# Defect formation energy, outward shift of the neighbours and maximum shift of a host atom for a set of lanthanum vacancies in crystals that contain oxygen

For 11 lanthanum vacancies in crystals that contain oxygen, the defect formation energy, outward shift of the neighbours and maximum shift of a host atom were calculated with PBEsol, using VASP, and are given in the following table.

| crystal | crystal structure | defect | defect formation energy (eV) | mean outward shift of neighbours (Å) | max. shift of a host atom (Å) |
|---|---|---|---|---|---|
| LaCuO2 | R-3m | La vacancy, cell of 31 atoms | 10.9 | 0.32 | 0.320 |
| SrLaCuO4 | I4mm | La vacancy, cell of 34 atoms | 10.2 | 0.21 | 0.297 |
| LaLuCO | R3m | La vacancy, cell of 27 atoms | 4.9 | 0.17 | 0.195 |
| LaAl2BiO6 | I-42m | La vacancy, cell of 39 atoms | 12.6 | 0.10 | 0.172 |
| La2O3 | P6/mmm | La vacancy, +2% biaxial strain in the (0001) plane, cell of 29 atoms | 10.5 | 0.21 | 0.400 |
| La3Al3N2O6 | Cm | La vacancy (next to 1 N and 3 O), cell of 27 atoms | 10.2 | 0.15 | 0.296 |
| La5YO9 | R3 | La vacancy (site 3 of 3), cell of 29 atoms | 12.9 | 0.16 | 0.264 |
| LaAlO3 | R-3c | La vacancy, cell of 39 atoms | 12.5 | 0.09 | 0.273 |
| LaGaO3 | R-3c | La vacancy, cell of 29 atoms | 12.8 | 0.20 | 0.196 |
| LaCeO3 | P3m1 | La vacancy, cell of 29 atoms | 3.5 | 0.36 | 0.782 |
| LaNbO4 | I4_1/a | La vacancy, cell of 23 atoms | 14.8 | 0.20 | 0.413 |

Of all crystals listed, the La vacancy in LaCeO3 has the largest maximum shift of a host atom (0.782 Å) and the La vacancy in LaAl2BiO6 the smallest (0.172 Å). The outward shift of the neighbours and the maximum shift of a host atom tend to rise together across the table. The tendency does not hold for the La vacancy in LaLuCO and the La vacancy in LaAlO3. With an outward shift of the neighbours of 0.17 Å, the La vacancy in LaLuCO exceeds the La vacancy in LaAlO3 (0.09 Å), but the maximum shift of a host atom of the La vacancy in LaLuCO, 0.195 Å, is smaller than that of the La vacancy in LaAlO3, 0.273 Å. Another case of this kind concerns the La vacancy in LaGaO3 and the La vacancy in La3Al3N2O6. Although the outward shift of the neighbours of the La vacancy in LaGaO3 (0.20 Å) is larger than that of the La vacancy in La3Al3N2O6 (0.15 Å), the maximum shift of a host atom of the La vacancy in LaGaO3, 0.196 Å, is smaller than the 0.296 Å found for the La vacancy in La3Al3N2O6.